**Minimum optical phonon frequency, elastic constant C13 and elastic constant C12 across a set of crystals of space group P6_3/mmc**

The table summarizes PET-MAD-S 1.6 results from UPET 0.3.1 for the minimum optical phonon frequency, elastic constant C13 and elastic constant C12 of 14 crystals of space group P6_3/mmc.

| crystal | min. optical phonon at Γ (cm⁻¹) | C13 (GPa) | C12 (GPa) |
|---|---|---|---|
| CuAgSi | -111.9 | 91.1 | 98 |
| GaMo2 | -94.7 | 93.7 | 212 |
| LiBeBi | -90.8 | 7.5 | 38 |
| K2InAs | -63.9 | 5.5 | 51 |
| CaInAs | 31.4 | 20.7 | 69 |
| LiBeSb | 47.3 | 6.0 | 43 |
| Zr2RuN | 53.4 | 129.7 | 102 |
| TiAlMo2C2 | 61.2 | 139.4 | 95 |
| Ta2CS | 66.0 | 158.1 | 91 |
| LiCdCu2 | 66.2 | 48.7 | 54 |
| LiBeAs | 71.8 | 12.3 | 52 |
| Hf2AsP | 76.8 | 107.9 | 87 |
| AlCuO2 | 84.3 | 78.5 | 78 |
| Al | 94.1 | 54.1 | 72 |

Looking down the table, the crystals with a higher elastic constant C13 mostly show a higher elastic constant C12 as well. Not every crystal follows this pattern. Compare Ta2CS and GaMo2, whose elastic constant C13 values are 158.1 GPa and 93.7 GPa, respectively. Although the elastic constant C13 of Ta2CS is higher, its elastic constant C12 (91 GPa) is lower than that of GaMo2 (212 GPa). The tendency fails for LiBeBi and K2InAs too. Here LiBeBi is the one with the higher elastic constant C13, 7.5 GPa as opposed to 5.5 GPa, while its elastic constant C12 is lower than that of K2InAs (38 GPa and 51 GPa). The 3 crystals that contain beryllium have a mean elastic constant C13 of 8.6 GPa, compared with 84.3 GPa for the rest. The highest elastic constant C13 in the table belongs to Ta2CS (158.1 GPa), and the lowest to K2InAs (5.5 GPa).

A word on reading the phonon table: a negative entry is how an imaginary frequency is reported, and it tells us the structure is not stable as given.